### Table of band gaps for crystals of space group P3m1 that contain sulfur

For 12 crystals of space group P3m1 that contain sulfur, the table gives the band gaps as calculated with WC in GPAW. The crystal structures had been relaxed beforehand with r2SCAN. Unlike the other columns, the mean atomic mass is fixed by the formula alone. Measured band gaps are usually larger than those obtained with WC.

```
crystal     band gap (eV)  mean atomic mass (u)
Hg6TeSe3S2          0.000                136.01
Hg2SeS              0.000                128.05
Cd3TeSeS            0.000                 95.98
ZnHgSeS             0.193                 94.25
Cd6TeSe3S2          0.000                 91.92
MgCdTeS             0.526                 74.09
Cu2TeS              0.000                 71.69
Zn2HgS3             0.342                 71.25
Zn6TeSe3S2          0.215                 68.41
Zn2CdSeS2           1.071                 64.38
MgBeHgS3            1.152                 55.01
Mg2TeS              1.336                 52.07
```

Crystals with a larger band gap tend to have a lower mean atomic mass. An exception is ZnHgSeS: its band gap is larger than that of Cu2TeS (0.193 eV against 0.000 eV), yet its mean atomic mass is higher (94.25 u against 71.69 u). MgCdTeS and Zn6TeSe3S2 form another exception. Although the band gap of MgCdTeS is larger (0.526 eV against 0.215 eV), its mean atomic mass is higher (74.09 u against 68.41 u).